In this exercise we look at 10 crystals that contain gallium. For each one, the basal-plane lattice thermal conductivity at 300 K and bulk modulus were calculated with PET-OMat-S+D3(BJ), using UPET 0.3.1.

\begin{tabular}{lrrr}
\hline
crystal & structure & basal-plane lattice thermal conductivity at 300 K (W/(m K)) & bulk modulus (GPa) \\
\hline
NbGaO4 & I-4m2 & 6 & 170 \\
YGaN2 & P-4m2 & 29 & 131 \\
Al2GaP2N & I-4m2 & 34 & 106 \\
Ga5InP6 & P3m1 & 48 & 77 \\
AlGaIn2P4 & P-4m2 & 39 & 74 \\
Ga4In3P7 & R3m & 32 & 72 \\
GaInP2 & P3m1 & 42 & 71 \\
AlGaIn2As4 & P-4m2 & 17 & 62 \\
Ga4In3As7 & R3m & 13 & 59 \\
Ga5InSb6 & P3m1 & 7 & 48 \\
\hline
\end{tabular}

The basal-plane lattice thermal conductivity at 300 K ranges from 6 W/(m K) for NbGaO4 up to 48 W/(m K) for Ga5InP6. There is no obvious tendency linking bulk modulus and basal-plane lattice thermal conductivity at 300 K among these crystals.